### Poisson's ratio and formation energy of crystals that contain iron

For each of 9 crystals that contain iron, Poisson's ratio and formation energy are given. These were obtained with MACE-MPA-0, run in MACE 0.3.16.

| crystal | Poisson's ratio | formation energy (eV/atom) |
|---|---|---|
| Fe2SbAsS2 (Pc) | 0.2184 | -0.38 |
| Al2Fe (I4/mmm) | 0.2190 | -0.35 |
| MnFeNi6 (Fm-3m) | 0.2877 | -0.11 |
| Fe2PdIr (P4/mmm) | 0.2877 | -0.02 |
| MnFeNiPt (P4/mmm) | 0.2938 | -0.16 |
| Fe6Co5Ni (Pmmm) | 0.2941 | -0.04 |
| MgHfFe2Re2 (Pm) | 0.3186 | -0.07 |
| FeCo2Ni (Pmm2) | 0.3229 | 0.02 |
| MnFeCo2 (Imm2) | 0.3256 | 0.04 |

At 0.3256, the Poisson's ratio of MnFeCo2 is the highest in the table. The lowest is that of Fe2SbAsS2, at 0.2184. A higher Poisson's ratio mostly goes with a higher formation energy here. The trend is not followed by MgHfFe2Re2 and Fe2PdIr. The Poisson's ratio of MgHfFe2Re2 is higher (0.3186, against 0.2877 for Fe2PdIr), while the formation energy of MgHfFe2Re2, at -0.07 eV/atom, is lower than the -0.02 eV/atom of Fe2PdIr. The 3 crystals that contain cobalt have a mean Poisson's ratio of 0.3142, the others a mean of 0.2709.